The table below lists the volume per atom and density of 16 crystals that contain niobium, as calculated with LDA in VASP.

```
crystal         structure  volume per atom (Å³)  density (g/cm³)
KNbO3    cubic perovskite                 12.36             4.84
NbSi2              P6_422                 14.16             5.83
NbTe          zinc blende                 29.24             6.26
NbMoO4               Cmmm                 11.03             6.34
NbH2             fluorite                  7.56             6.95
NbTe2           CdI2 type                 24.79             7.77
NbAs               I4_1md                 16.87             8.26
Nb8N5                Cmmm                 12.21             8.51
NbCd3          Cu3Au type                 18.45             9.68
Nb3Pd                Cmmm                 16.28             9.82
NbTc                 Cmmm                 15.37            10.26
Nb3Pb               Pm-3n                 18.28            11.03
NbPd2                Immm                 14.89            11.37
NbRu3               P-6m2                 14.12            11.65
NbRu3          Cu3Au type                 14.07            11.69
NbW                  Cmmm                 16.18            14.20
```

The highest density in the table belongs to NbW, at 14.20 g/cm³, and the lowest to KNbO3, at 4.84 g/cm³. There is no obvious connection here between volume per atom and density. The density of a crystal is its mean atomic mass divided by its volume per atom. With the mass in u and the volume in Å³, multiplying by 1.6605 gives the density in g/cm³. NbSi2 and NbRu3 (Cu3Au type) have nearly the same volume per atom (14.16 Å³ and 14.07 Å³), but clearly different density (5.83 g/cm³ and 11.69 g/cm³).